Computed effective hole mass, band gap and density, crystals of space group P4/mmm

Here we list 18 crystals of space group P4/mmm together with their effective hole mass, band gap and density. The values are results of r2SCAN calculations that we run in VASP 6.6.1.

| crystal | hole mass (mₑ) | band gap (eV) | density (g/cm³) |
|---|---|---|---|
| CaMg2AsN | 0.172 | 0.400 | 3.454 |
| Li6BiSb | 0.265 | 0.811 | 4.308 |
| YAlN2 | 0.296 | 0.958 | 4.949 |
| Li6SbAs | 0.328 | 1.300 | 3.135 |
| CsBe4P3 | 0.332 | 1.194 | 3.172 |
| YSc5N6 | 0.349 | 0.319 | 4.563 |
| SrCa2AsBr3 | 0.379 | 1.717 | 3.616 |
| Sc5InN6 | 0.385 | 0.549 | 5.015 |
| Ti3SnPb2O9 | 0.473 | 1.595 | 7.467 |
| Sr2SeS | 0.502 | 2.758 | 4.055 |
| Hf3SnPb2O9 | 0.504 | 2.577 | 9.636 |
| Zr3SnPb2O9 | 0.506 | 2.542 | 7.323 |
| CsCdBrCl2 | 0.565 | 1.985 | 4.277 |
| SrZrAl2O6 | 0.811 | 2.119 | 5.453 |
| RbNaH2 | 0.940 | 2.514 | 2.139 |
| YBi2ClO4 | 0.963 | 1.837 | 7.516 |
| KLiBr2 | 1.176 | 4.751 | 2.856 |
| CsLiZnF4 | 1.710 | 4.658 | 4.136 |

For effective hole mass, the values run between 0.172 mₑ for CaMg2AsN and 1.710 mₑ for CsLiZnF4. As a rule, where the band gap is larger, the effective hole mass is larger too. The tendency does not hold for Sr2SeS and YBi2ClO4. With 2.758 eV against 1.837 eV, Sr2SeS has the larger band gap, yet its effective hole mass (0.502 mₑ) is smaller than that of YBi2ClO4 (0.963 mₑ). Li6SbAs and Sc5InN6 likewise go against it. With 1.300 eV, Li6SbAs has a larger band gap than Sc5InN6 with 0.549 eV, yet the effective hole mass of Li6SbAs (0.328 mₑ) is smaller than that of Sc5InN6 (0.385 mₑ). The series Ti3SnPb2O9 0.473 mₑ, Zr3SnPb2O9 0.506 mₑ, Hf3SnPb2O9 0.504 mₑ replaces one element by the next one down its group, yet the effective hole mass follows no steady trend. On average, the effective hole mass comes to 0.300 mₑ for the 4 crystals that contain nitrogen and to 0.675 mₑ for the rest.